The electron mean free path at 300 K, mean nearest-neighbour distance, basal-plane product of resistivity and mean free path and basal-plane Drude plasma energy of crystals that contain copper as calculated

Calculations with r2SCAN in the unnamed code supply the electron mean free path at 300 K, mean nearest-neighbour distance, basal-plane product of resistivity and mean free path and basal-plane Drude plasma energy of 7 crystals that contain copper, and the table collects the results.

| crystal | structure | electron mean free path at 300 K (nm) | mean nearest-neighbour distance (Å) | basal-plane product of resistivity and mean free path (×10⁻¹⁶ Ω m²) | basal-plane Drude plasma energy (eV) |
|---|---|---|---|---|---|
| TiNbCu | P4/nmm | 3 | 2.68 | 6.27 | 5.847 |
| CuRu5 | P-6m2 | 6 | 2.61 | 4.99 | 7.521 |
| Sr2NiCuSb2 | P-6m2 | 10 | 2.83 | 19.50 | 3.843 |
| Cu2SnSb | P-6m2 | 11 | 2.62 | 9.54 | 7.487 |
| Sr2NiCuP2 | P-6m2 | 11 | 2.59 | 17.93 | 4.152 |
| InCu5 | R32 | 21 | 2.59 | 9.35 | 7.664 |
| Cu2Pd | I4/mmm | 51 | 2.50 | 10.77 | 6.427 |

As a tendency, the crystals whose mean nearest-neighbour distance is larger show a shorter electron mean free path at 300 K, even if a few do not fit. Sr2NiCuSb2 and TiNbCu run against this tendency. Sr2NiCuSb2 has the larger mean nearest-neighbour distance (2.83 Å against 2.68 Å), while its electron mean free path at 300 K of 10 nm is longer than the 3 nm of TiNbCu. The electron mean free path at 300 K ranges from 3 nm for TiNbCu up to 51 nm for Cu2Pd, so these two crystals mark the shortest and the longest electron mean free path at 300 K in the table.